The density of states near the Fermi level, mean nearest-neighbour distance and work function given below for 7 films that contain tin come from calculations with PBEsol in VASP.

```
crystal          crystal structure                     film  DOS within 0.2 eV of the Fermi level (states/eV per atom)  mean nearest-neighbour distance (Å)  work function (eV)
Ni3Sn(111)              Cu3Au type                    8.5 Å                                                        1.3                                 2.52               4.759
IrSn(10-10)              NiAs type                    3.5 Å                                                        1.1                                 2.59               4.657
NiCuAgSn(100)               Pmn2_1                    6.5 Å                                                        0.5                                 2.61               4.617
CoAg2Sn2(11-20)              P-6m2                    8.8 Å                                                        0.6                                 2.62               4.486
Ge4SnC(11-20)                 P3m1                    7.7 Å                                                        0.3                                 2.26               4.250
Sn2Sb3(11-20)                    –  11 Å, Sn at the surface                                                        0.6                                 2.94               4.096
Mg2AgSn2(001)             I4_1/amd                   15.7 Å                                                        0.4                                 2.80               4.039
```

The work function and the density of states near the Fermi level broadly rise together: a larger work function usually comes with a higher density of states near the Fermi level. A counterexample is NiCuAgSn(100), whose work function (4.617 eV) is larger than that of Sn2Sb3(11-20) (4.096 eV) but whose density of states near the Fermi level (0.5 states/eV per atom) is lower than the value for Sn2Sb3(11-20) (0.6 states/eV per atom).